Here, 9 point defects in crystals that contain gallium are listed with their outward shift of the neighbours, defect formation energy and maximum shift of a host atom. Each value was computed with MACE-MPA-0 in MACE.

```
crystal,crystal structure,defect,mean outward shift of neighbours (Å),defect formation energy (eV),max. shift of a host atom (Å)
GaAlN2,P3m1,"Al vacancy, cell of 35 atoms",0.242,8.322,0.24
Al2GaInN4,Pm,"In vacancy, cell of 31 atoms",0.060,5.100,0.24
GaCuS2,R-3m,"Ga vacancy, cell of 27 atoms",0.208,0.920,0.23
Mn2Al2GaGe,P4mm,"Mn vacancy, cell of 23 atoms",-0.032,1.159,0.18
Ga2InCuO4,P-6m2,"In-on-Cu antisite, cell of 32 atoms",0.168,0.935,0.17
AlGaInAs3,Imm2,"Ga-on-In antisite, cell of 30 atoms",-0.131,-0.239,0.14
AlGa2InO6,R3,"Al-on-Ga antisite (site 2 of 2), cell of 40 atoms",-0.058,-2.805,0.07
AlGa3In4N8,P3m1,"In vacancy (site 2 of 4), cell of 47 atoms",0.057,5.394,0.06
GaMo3,Pm-3n,"Ga-on-Mo antisite, cell of 32 atoms",0.015,0.406,0.03
```

The defect formation energy ranges from -2.805 eV for the Al-on-Ga antisite in AlGa2InO6 to 8.322 eV for the Al vacancy in GaAlN2. In most cases, a larger outward shift of the neighbours goes with a higher defect formation energy. The trend does not hold for the Ga vacancy in GaCuS2 and the In vacancy in AlGa3In4N8. The Ga vacancy in GaCuS2 has an outward shift of the neighbours of 0.208 Å, while the In vacancy in AlGa3In4N8 has 0.057 Å. However, the Ga vacancy in GaCuS2 has a defect formation energy of 0.920 eV, which is lower than the 5.394 eV of the In vacancy in AlGa3In4N8. The mean defect formation energy differs between two groups. It is 6.272 eV for the 3 crystals that contain nitrogen. It is 0.063 eV for the others.